This brief covers 13 crystals that contain titanium. For each, it gives density, Fermi velocity and maximum atomic spin moment. The values come from PBEsol calculations run in the unnamed plane-wave code.

| crystal | density (g/cm³) | mean Fermi velocity (×10⁵ m/s) | max. spin moment of an atom (μB) |
|---|---|---|---|
| TiAg (I4_1/amd) | 7.79 | 2.515 | 1.04 |
| TiCrCN (R3m) | 5.84 | 2.320 | 1.35 |
| LaTiPt2 (Heusler) | 12.20 | 3.200 | 0.81 |
| HfTiWC (R3m) | 11.84 | 2.026 | 0.24 |
| TiAl (WC type) | 3.83 | 2.948 | 0.05 |
| TiAu (CsCl type) | 12.14 | 2.731 | 0.51 |
| TiTaCu2 (P4/mmm) | 10.40 | 2.092 | 0.23 |
| TiCrN2 (R-3m) | 6.00 | 4.872 | 1.89 |
| Ti3Mn (Cu3Au type) | 5.42 | 2.869 | 2.19 |
| TiAlNiAg (P4mm) | 7.02 | 3.555 | 0.26 |
| TiAu (Pmma) | 12.52 | 3.201 | 0.39 |
| Ti2TaW (F-43m) | 11.69 | 3.638 | 0.10 |
| TiCo (P4/nmm) | 6.81 | 2.125 | 1.05 |

The Fermi velocity spans from 2.026 ×10⁵ m/s for HfTiWC to 4.872 ×10⁵ m/s for TiCrN2. In this set, the Fermi velocity does not follow the density in any clear way. Compare HfTiWC and Ti2TaW. Their densities are 11.84 g/cm³ and 11.69 g/cm³, nearly equal. Their Fermi velocities are 2.026 ×10⁵ m/s and 3.638 ×10⁵ m/s, clearly apart.